Here are 10 crystals with the zinc-blende structure with their elastic constant C12 and density. Every value comes from a CHGNet 0.3.0 calculation in the chgnet package.

\begin{tabular}{lrr}
\hline
crystal & C12 (GPa) & density (g/cm³) \\
\hline
HgSe & 44 & 7.51 \\
HgS & 52 & 7.16 \\
GeC & 195 & 5.76 \\
CdTe & 26 & 5.46 \\
InSb & 39 & 5.36 \\
InAs & 31 & 5.32 \\
CdSe & 44 & 5.32 \\
GeSn & 36 & 5.22 \\
CdS & 40 & 4.58 \\
ZnS & 49 & 4.00 \\
\hline
\end{tabular}

There is no clear pattern between elastic constant C12 and density across these crystals. The highest density belongs to HgSe, at 7.51 g/cm³, and the lowest density to ZnS, at 4.00 g/cm³.